We computed density and mean nearest-neighbour distance with vdW-DF-C09 in SIESTA 5.4.2 for 15 crystals of space group Pm-3m, and the table gives the results. Unlike the other columns, the mean atomic mass needs no calculation, since the formula fixes it.

```
crystal   density (g/cm³)  mean atomic mass (u)  mean nearest-neighbour distance (Å)
Ca3SiN              2.513                    32                                 2.57
Mg3SiO              2.576                    23                                 2.29
Ca3SiO              2.692                    33                                 2.52
S                   3.157                    32                                 2.56
Ca3GeN              3.186                    41                                 2.58
MgSc3O              3.295                    35                                 2.41
SrB6                3.396                    22                                 1.90
Ca3SnN              3.699                    51                                 2.62
Sr3SiO              4.101                    61                                 2.70
Sc3CuO              4.525                    43                                 2.32
Ca3PbSe4            5.048                    80                                 2.98
NiRu3Si8            5.503                    49                                 2.36
Zn3SbAs             5.926                    79                                 2.59
Ge                  6.078                    73                                 2.71
Cd3SbAs             6.502                   107                                 2.79
```

At one end of the density range we find Cd3SbAs with 6.502 g/cm³, and at the other end Ca3SiN with 2.513 g/cm³. As a rule, crystals with a higher density here also have a higher mean atomic mass, though not every pair follows it. Look at SrB6 and Ca3SiO to see that the rule is not strict: SrB6 has a higher density (3.396 g/cm³ against 2.692 g/cm³), but a lower mean atomic mass (22 u against 33 u). Ca3SiO is less dense than SrB6 even though its atoms are heavier. The reason is that they take up more room, 20.268 Å³ per atom against 10.652 Å³. In the series Ca3SiN 2.513 g/cm³, Ca3GeN 3.186 g/cm³, Ca3SnN 3.699 g/cm³, only one element changes, moving down its group, and the density rises at every step. Averaged over the 3 crystals that contain nitrogen, the density is 3.133 g/cm³, compared with 4.400 g/cm³ for the rest.